This table covers 17 point defects in crystals that contain platinum. Their distance to the site's neighbours and change in volume per atom were calculated with PET-OMat-S using UPET 0.3.1.

| crystal | crystal structure | defect | mean distance to neighbours (Å) | change in volume (%) |
|---|---|---|---|---|
| Pd2Pt | P-3m1 | Ru-doped, cell of 24 atoms | 2.7569 | -0.575 |
| In2Pt | antifluorite | Sn-doped, cell of 24 atoms | 3.0244 | 3.683 |
| PtBi2 | P31m | Au-doped, cell of 27 atoms | 2.9714 | 0.013 |
| MnFe2Ni5Pt4 | P4mm | 20% Au | 2.7087 | 5.819 |
| Cs2PtC2 | P-3m1 | Ir-doped, cell of 30 atoms | 1.9753 | 0.071 |
| TiPt8 | I4/mmm | 12.5% Ni | 2.7570 | -2.923 |
| BaPt2S3 | P4_12_12 | Ca-doped, cell of 24 atoms | 3.4607 | -1.197 |
| ThPt2Si2 | Immm | 10% Fe, −1.2% biaxial strain in the (100) plane | 2.3807 | -0.829 |
| PtSi | Pnma | 25% Sb | 2.8457 | 10.388 |
| PdPt2IrSi4 | Pm | 25% Al | 2.6180 | 1.558 |
| Pt2Sn3 | P6_3/mmc | 4.17% Ga | 3.0292 | -0.823 |
| PaPt3 | P6_3/mmc | Hf-doped, cell of 24 atoms | 2.9104 | -1.743 |
| Hg2Pt | P4/mmm | Ag-doped, cell of 24 atoms | 2.8961 | 0.871 |
| MnPt7 | Fm-3m | Co-doped, cell of 32 atoms | 2.7779 | -0.493 |
| PtS | P4_2/mmc | N-doped, cell of 32 atoms | 2.1398 | -2.470 |
| FeCoNiPt | Pmmm | 12.5% Zn | 2.6417 | 0.749 |
| TaFeNiPt | P4mm | 25% Pd | 2.7780 | -0.097 |

The distance to the site's neighbours ranges from 1.9753 Å for Ir-doped Cs2PtC2 to 3.4607 Å for Ca-doped BaPt2S3. Across these crystals, changes in volume per atom and distances to the site's neighbours vary without evident connection. Close in change in volume per atom at -0.829 % and -0.823 %, ThPt2Si2 with 10% Fe and Pt2Sn3 with 4.17% Ga stand well apart in distance to the site's neighbours, at 2.3807 Å and 3.0292 Å.